Computed maximum shift of a host atom, defect formation energy and density of states near the Fermi level of point defects in crystals that contain sulfur

The following 9 point defects in crystals that contain sulfur were calculated with r2SCAN in the unnamed code. The table gives their maximum shift of a host atom, defect formation energy and density of states near the Fermi level.

```
crystal     crystal structure                                            defect  max. shift of a host atom (Å)  defect formation energy (eV)  DOS within 0.4 eV of the Fermi level (states/eV per atom)
LaS                 rock salt                  H interstitial, cell of 33 atoms                           0.16                          -0.1                                                       0.51
CuAsS                    Pnma                Cu-on-S antisite, cell of 24 atoms                           0.27                           2.8                                                       0.17
ZnCuS2                  P-4m2                       S vacancy, cell of 31 atoms                           0.54                           1.3                                                       0.50
Sc3S2                    R-3m                 Ar interstitial, cell of 36 atoms                           0.17                           3.9                                                       0.61
Sn4S5                    I4/m         S vacancy (5-fold site), cell of 35 atoms                           0.58                           0.5                                                       0.11
Re3MoTe4S4                R3m                 Re interstitial, cell of 49 atoms                           1.36                           3.6                                                       0.19
Cu3AsS4                 P-43m                 Cl interstitial, cell of 33 atoms                           2.64                           1.3                                                       0.31
Sn4TeSe2S5                 Cm         S vacancy (site 4 of 4), cell of 23 atoms                           0.64                           1.6                                                       0.10
Ti3SeS5                     –  S vacancy (site 2 of 5), sheet, cell of 26 atoms                           0.35                           2.2                                                       0.37
```

The data give no clear connection between density of states near the Fermi level and defect formation energy. The Ar interstitial in Sc3S2 shows the highest defect formation energy in the table (3.9 eV). The lowest defect formation energy belongs to the H interstitial in LaS (-0.1 eV).